Here 20 crystals that contain silicon are listed with density, mean nearest-neighbour distance and minimum direct gap. These values were calculated in Quantum ESPRESSO with PBEsol. The column of mean atomic mass needs no calculation. The formula fixes it.

```
crystal	structure	density (g/cm³)	mean nearest-neighbour distance (Å)	minimum direct gap (eV)	mean atomic mass (u)
MgSiS3	R-3	2.80	2.337	1.81	30
Si9Sn	I-4m2	2.90	2.382	0.15	37
Ca2SiO4	P6_3mc	2.99	1.772	3.27	25
Si3N4	P31c	3.16	1.732	4.61	20
Si2C3	I-4m2	3.26	1.813	1.44	18
Si2Ge	Imma	3.42	2.367	0.84	43
Si4Sn	C2	3.42	2.398	0.99	46
MgZnSiO4	I2_12_12_1	3.82	1.737	3.56	26
Si5GeN8	I-4	3.91	1.749	3.80	23
HfSi4GeN8	Pm	4.80	1.762	2.87	34
Si5PbC6	P3m1	5.07	1.902	1.01	35
CaCu2SiTe4	I-42m	5.07	2.610	1.17	88
Si4GePbN8	I-4	5.45	1.769	2.04	36
Ge2SiN4	R3m	5.79	1.867	1.90	33
CdCuAgSiTe4	I-4	5.89	2.605	0.25	103
TiPdSi	half-Heusler	6.17	2.516	1.54	61
RbLaSi2O6	P4/mmm	6.18	1.980	2.84	38
Hf2SiSnO8	I-4m2	7.34	1.839	3.49	53
Hf3SiO8	R-3	9.41	1.893	4.14	58
HfPdSi	half-Heusler	9.55	2.605	1.47	104
```

The mean nearest-neighbour distance ranges from 1.732 Å for Si3N4 to 2.610 Å for CaCu2SiTe4. Crystals with a larger mean nearest-neighbour distance mostly have a higher mean atomic mass as well. The rule has exceptions. One exception is MgSiS3. Its mean nearest-neighbour distance of 2.337 Å exceeds the 1.839 Å of Hf2SiSnO8. Its mean atomic mass, 30 u, is nevertheless lower than the 53 u of Hf2SiSnO8. Compare Si2C3 and Hf2SiSnO8. Their mean nearest-neighbour distance is almost equal: 1.813 Å and 1.839 Å. Their mean atomic mass is not: 18 u and 53 u.